# Formation energy, mean nearest-neighbour distance, density and elastic constant C12 for a set of crystals of two elements

The table below lists the formation energy, mean nearest-neighbour distance, density and elastic constant C12 of 8 crystals of two elements. All values were calculated with PET-OMat-S in UPET 0.3.1.

```
crystal    structure  formation energy (eV/atom)  mean nearest-neighbour distance (Å)  density (g/cm³)  C12 (GPa)
GaP             Pa-3                     −0.2537                                 2.34            4.351         35
Si3As4        P6_3/m                      0.2091                                 2.42            3.569         42
Co2Mo    cubic Laves                      0.0252                                 2.47            9.883        117
TaP          WC type                     −0.9192                                 2.54           11.040        123
WSi2          P6_222                     −0.2633                                 2.58            9.754         84
FePd       CsCl type                      0.0576                                 2.64            9.531        192
Ti3Ag5        P4/mmm                      0.0677                                 2.84            8.156        122
Al4Pb           R-3m                      0.2024                                 2.88            5.059         61
```

In most cases, a higher density goes together with a higher elastic constant C12. Co2Mo is an exception to this trend: its density is higher than that of FePd (9.883 g/cm³ against 9.531 g/cm³), yet its elastic constant C12 is lower (117 GPa against 192 GPa).

WSi2 and Ti3Ag5 are likewise an exception, since WSi2 has the higher density, 9.754 g/cm³ compared with 8.156 g/cm³, but an elastic constant C12 that is lower: 84 GPa compared with 122 GPa. Of all entries, FePd shows the highest elastic constant C12, at 192 GPa, while GaP shows the lowest elastic constant C12, at 35 GPa.